This table covers 10 films with (001) faces. For each crystal it gives electron affinity, band gap and ionisation energy. The values come from HSE06 calculations run in VASP.

| crystal | crystal structure | film | electron affinity (eV) | band gap (eV) | ionisation energy (eV) |
|---|---|---|---|---|---|
| Sr5TeSe4(001) | I4/m | 6.3 Å | 1.86 | 3.3 | 5.1 |
| Li2O(001) | Pnma | 5.8 Å | 0.91 | 3.6 | 4.5 |
| TlCl(001) | rock salt | 9.5 Å | 2.38 | 3.7 | 6.1 |
| SiO2(001) | rutile | 9.4 Å | 3.39 | 4.5 | 7.9 |
| Sr3SiO(001) | Pnma | 14.1 Å | 1.47 | 0.4 | 1.9 |
| Ca2PN3(001) | Cmce | 5.6 Å | 1.50 | 3.2 | 4.7 |
| SrSnO3(001) | Pnma | 8.6 Å | 4.09 | 2.8 | 6.9 |
| BaTiS4(001) | C2/c | 13.9 Å | 3.49 | 2.3 | 5.8 |
| Ba2CuP2O8(001) | C2/m | 19.8 Å | 3.15 | 3.6 | 6.7 |
| ZnGeO3(001) | Pnma | 7.5 Å | 4.91 | 3.2 | 8.1 |

As a rule, the ionisation energy is higher in crystals whose electron affinity is larger. The tendency does not hold for every pair. For BaTiS4(001), the electron affinity is larger than for Ba2CuP2O8(001) (3.49 eV and 3.15 eV), but the ionisation energy is lower (5.8 eV and 6.7 eV). For ZnGeO3(001), the electron affinity is 4.91 eV. No other crystal in the table reaches this value. At the other end, Li2O(001) has the smallest electron affinity, 0.91 eV.